Point defects in crystals that contain oxygen: change in volume per atom and distance to the site's neighbours

The table lists change in volume per atom and distance to the site's neighbours for 13 point defects in crystals that contain oxygen, calculated with BEEF-vdW in VASP 6.6.1.

\begin{tabular}{lrrrr}
\hline
crystal & crystal structure & defect & change in volume (\%) & mean distance to neighbours (Å) \\
\hline
IrO2 & P4\_2/mnm & Be-doped, cell of 24 atoms & -3.370 & 1.91 \\
WO3 & P4/ncc & Rh-doped, cell of 32 atoms & -0.991 & 1.91 \\
LiTaO3 & R3c & 25\% Ga & -0.306 & 2.01 \\
ZnSiO3 & R-3 & B-doped, cell of 40 atoms & 0.048 & 2.08 \\
SrRu2O6 & P-31m & N-doped, cell of 27 atoms & 0.181 & 1.82 \\
SrTiO3 & I4/mcm & Ag-doped, cell of 40 atoms & 1.492 & 2.09 \\
CoPtO2 & R-3m & 25\% Ag & 1.859 & 2.14 \\
Y2Si2O7 & C2/m & Sr-doped, cell of 33 atoms & 2.607 & 2.57 \\
SiO2 & P3\_221 & Cd-doped, cell of 54 atoms & 3.033 & 2.11 \\
InO & I4/mmm & 10\% Pb & 3.921 & 2.35 \\
LiNbO3 & R3c & Sb-doped, cell of 40 atoms & 4.089 & 2.27 \\
HfO2 & Pca2\_1 & 25\% Y & 5.524 & 2.32 \\
Ba3SiO5 & I4/mcm & Se-doped, cell of 36 atoms & 6.065 & 2.25 \\
\hline
\end{tabular}

On the whole, change in volume per atom and distance to the site's neighbours rise together in this table: where the change in volume per atom is larger, the distance to the site's neighbours is mostly larger too. The tendency does not hold for Se-doped Ba3SiO5 and Sr-doped Y2Si2O7. Although the change in volume per atom of Se-doped Ba3SiO5 is larger (6.065 % compared with 2.607 %), its distance to the site's neighbours of 2.25 Å is smaller than the 2.57 Å of Sr-doped Y2Si2O7. The largest change in volume per atom in the table belongs to Se-doped Ba3SiO5 (6.065 %), the smallest to Be-doped IrO2 (-3.370 %).